Below are the maximum gap near the Fermi level, distance to the site's neighbours and change in volume per atom of 8 point defects in crystals that contain copper. These were computed, not measured. We used r2SCAN as run in the unnamed plane-wave code.

```
crystal     crystal structure                      defect  max. gap near the Fermi level (eV)  mean distance to neighbours (Å)  change in volume (%)
GaCuSe2                 I-42d   C-doped, cell of 40 atoms                               0.658                            1.936                 −2.83
CuSbS2                   Pnma  Ga-doped, cell of 32 atoms                               0.941                            2.207                 −0.32
CuBS2                   I-42d                    6.25% Zn                               1.896                            2.306                  0.32
GaCuHg2S4                 I-4  Al-doped, cell of 32 atoms                               0.296                            2.312                 −0.61
AlGaCu2S4               I-42m                      25% Zn                               0.853                            2.339                  3.98
CuBSe2                  I-42d  Zn-doped, cell of 40 atoms                               1.668                            2.436                  0.80
CdCu2SnS4               I-42m  Se-doped, cell of 32 atoms                               0.434                            2.515                  0.93
Cu2ZnSnSe4                I-4  Lu-doped, cell of 32 atoms                               0.372                            2.658                  0.49
```

- The largest distance to the site's neighbours belonged to Lu-doped Cu2ZnSnSe4. It came to 2.658 Å. The smallest belonged to C-doped GaCuSe2, at 1.936 Å.
- We saw a tendency in the table. Where the change in volume per atom was larger, the distance to the site's neighbours was mostly larger too.
- The tendency failed for AlGaCu2S4 with 25% Zn and Lu-doped Cu2ZnSnSe4. AlGaCu2S4 with 25% Zn had a larger change in volume per atom (3.98 % against 0.49 %). But its distance to the site's neighbours of 2.339 Å was smaller than the 2.658 Å of Lu-doped Cu2ZnSnSe4.
- The 3 crystals that contain gallium had a mean distance to the site's neighbours of 2.196 Å. The others averaged 2.424 Å.